The longitudinal speed of sound, transverse speed of sound, Poisson's ratio and minimum direct gap shown for these 7 crystals of space group P-43m come from PBE+D3(BJ) calculations run in CP2K.

```
crystal	longitudinal speed of sound (km/s)	transverse speed of sound (km/s)	Poisson's ratio	minimum direct gap (eV)
B4PN3	13.94	9.063	0.134	1.8
Ga4As3P	5.16	3.043	0.233	0.6
Al4As3P	6.27	3.567	0.261	1.5
Al4AsP3	7.30	4.146	0.262	1.4
Al4SbP3	6.61	3.712	0.270	0.5
In4AsP3	4.55	2.453	0.295	0.3
Cd4Te3Se	3.20	1.464	0.368	0.6
```

Cd4Te3Se has the highest Poisson's ratio in the table (0.368). The lowest belongs to B4PN3 (0.134). A larger minimum direct gap mostly goes with a lower Poisson's ratio. Compared with Ga4As3P, Al4AsP3 has the larger minimum direct gap (1.4 eV against 0.6 eV) and still the higher Poisson's ratio (0.262 against 0.233).